# Calculated effective electron mass and effective hole mass, crystals that contain silicon

For 12 crystals that contain silicon I ran MS2 calculations in VASP. The table gives the resulting effective electron mass and effective hole mass. I relaxed all crystal structures with PBE before these calculations. Unlike the other columns, the mean atomic mass needs no calculation. The formula gives it.

| crystal | electron mass (mₑ) | hole mass (mₑ) | mean atomic mass (u) |
|---|---|---|---|
| Mg4SiGeO8 (P3m1) | 0.404 | 3.7 | 23.3 |
| TiSiSn2O8 (Immm) | 1.097 | 1.6 | 36.8 |
| Hf2SiGeO8 (I-4) | 1.296 | 1.5 | 48.8 |
| MgSiN2 (Pna2_1) | 0.341 | 1.4 | 20.1 |
| SiGe2SnO8 (P-1) | 0.236 | 1.4 | 35.0 |
| SiGeO4 (Pmn2_1) | 0.343 | 1.3 | 27.5 |
| Si2GeN4 (Pm) | 0.367 | 1.2 | 26.4 |
| ZnHgSiS4 (I-4) | 0.249 | 0.8 | 60.3 |
| ZnHgSiSe4 (I-4) | 0.171 | 0.8 | 87.1 |
| Si4SnC5 (Imm2) | 0.294 | 0.6 | 29.1 |
| Si9Ge (R3m) | 0.280 | 0.3 | 32.5 |
| Si5Sn3 (P-43m) | 0.185 | 0.2 | 62.1 |

Where the effective electron mass is larger, the effective hole mass is mostly larger as well. Si4SnC5 and SiGe2SnO8 go against this. Si4SnC5 has the larger effective electron mass (0.294 mₑ against 0.236 mₑ), yet its effective hole mass is smaller: 0.6 mₑ against 1.4 mₑ.

Of all entries, Hf2SiGeO8 has the largest effective electron mass (1.296 mₑ) and ZnHgSiSe4 the smallest (0.171 mₑ). 5 crystals contain oxygen. Their effective electron mass averages 0.675 mₑ, against 0.270 mₑ for the remaining ones.